### Crystals that contain tungsten: minimum direct gap and volume per atom

This table covers 12 crystals that contain tungsten. Its columns give the minimum direct gap and volume per atom. The numbers come from r2SCAN+rVV10 calculations run in the unnamed code. The column with the mean atomic mass needs no calculation. You can get it from the formula alone.

```
crystal   structure  minimum direct gap (eV)  volume per atom (Å³)  mean atomic mass (u)
W4SeS7         P3m1                      1.4                 18.42                  86.6
Li2WGeO6       P4/m                      2.9                  9.99                  36.6
W4S3O5           Cm                      1.5                 14.69                  76.0
WMoO4         P-6m2                      1.5                 11.27                  57.3
Li2TiWO6       P4/m                      2.3                 10.48                  34.2
LiWBiO6        Imma                      2.0                 15.71                  55.1
Rb3W2Cl9   P6_3/mmc                      1.3                 26.23                  67.4
WO3          P4/ncc                      1.6                 13.30                  58.0
WPbO4        I4_1/a                      3.7                 14.78                  75.8
W2MoS6         P3m1                      1.6                 18.10                  72.9
Li2ZrWO6       P4/m                      2.6                 11.57                  38.5
CrWO6            Pm                      2.8                 14.31                  41.5
```

Let us start with the volume per atom. Rb3W2Cl9 has the largest volume per atom in the table, at 26.23 Å³. Li2WGeO6 has the smallest, at 9.99 Å³. There is a tendency in the table. Crystals with a higher mean atomic mass generally show a larger volume per atom. It holds for most crystals, but not necessarily for all. Be careful with this trend. For W4S3O5, the mean atomic mass is 76.0 u and the volume per atom is 14.69 Å³. For Rb3W2Cl9, the mean atomic mass is 67.4 u and the volume per atom is 26.23 Å³. Here the higher mean atomic mass comes with a volume per atom that is smaller. Some crystals contain oxygen. There are 9 of them. On average, their volume per atom is 12.90 Å³. For the others, the average is 20.92 Å³.